# Crystals that contain aluminium: longitudinal speed of sound, elastic constant C13, estimated Vickers hardness and transverse speed of sound

Each row of the table is one of 15 crystals that contain aluminium. The columns give the longitudinal speed of sound, elastic constant C13, estimated Vickers hardness and transverse speed of sound. These are results of optB88-vdW calculations in CP2K. Not every crystal here has been made. These calculations cannot tell which ones can be. Some are known only from calculations.

| crystal | structure | longitudinal speed of sound (km/s) | C13 (GPa) | estimated Vickers hardness (GPa) | transverse speed of sound (km/s) |
|---|---|---|---|---|---|
| Al2PN | P3m1 | 8.524 | 55.7 | 10 | 4.872 |
| Al3BAs2P2 | P3m1 | 6.855 | 35.8 | 8 | 3.983 |
| GaAlP2 | P-4m2 | 6.819 | 56.9 | 8 | 3.979 |
| InAlN2 | P3m1 | 6.881 | 83.7 | 11 | 3.775 |
| Al3As2P | I-4m2 | 6.407 | 52.1 | 7 | 3.720 |
| AlGa2As2P | I-4m2 | 5.436 | 46.1 | 7 | 3.215 |
| GaAlAs2 | P-4m2 | 5.226 | 44.9 | 6 | 3.066 |
| Al2SbAs | R3m | 5.127 | 26.6 | 5 | 2.994 |
| AlInAsP | P3m1 | 5.092 | 31.0 | 5 | 2.847 |
| AlGaInAs3 | P3m1 | 4.624 | 27.8 | 5 | 2.640 |
| GaAlSb2 | P-4m2 | 4.278 | 32.5 | 4 | 2.502 |
| AlInSbAs | P3m1 | 4.173 | 22.5 | 4 | 2.322 |
| AlIn2Sb2P | I-4m2 | 4.087 | 34.6 | 4 | 2.278 |
| AlGaInSb3 | P3m1 | 3.870 | 21.3 | 4 | 2.205 |
| AlIn2Sb2As | I-4m2 | 3.881 | 33.1 | 3 | 2.151 |

Crystals with a higher longitudinal speed of sound mostly have a higher elastic constant C13 as well. Compare Al2SbAs with AlIn2Sb2P. Al2SbAs has a longitudinal speed of sound of 5.127 km/s, AlIn2Sb2P one of 4.087 km/s. Still, Al2SbAs has a lower elastic constant C13, with 26.6 GPa against 34.6 GPa. AlGaInAs3 and AlIn2Sb2As also depart from the tendency: AlGaInAs3 has the higher longitudinal speed of sound (4.624 km/s against 3.881 km/s), yet its elastic constant C13 is lower (27.8 GPa against 33.1 GPa). InAlN2 has the highest elastic constant C13, with 83.7 GPa. AlGaInSb3 has the lowest, with 21.3 GPa. Compare Al3BAs2P2 with InAlN2. The longitudinal speed of sound is almost equal, 6.855 km/s against 6.881 km/s. The elastic constant C13 is not, 35.8 GPa against 83.7 GPa. The series GaAlP2 56.9 GPa, GaAlAs2 44.9 GPa, GaAlSb2 32.5 GPa replaces one element by the next one down the group. Each step lowers the elastic constant C13.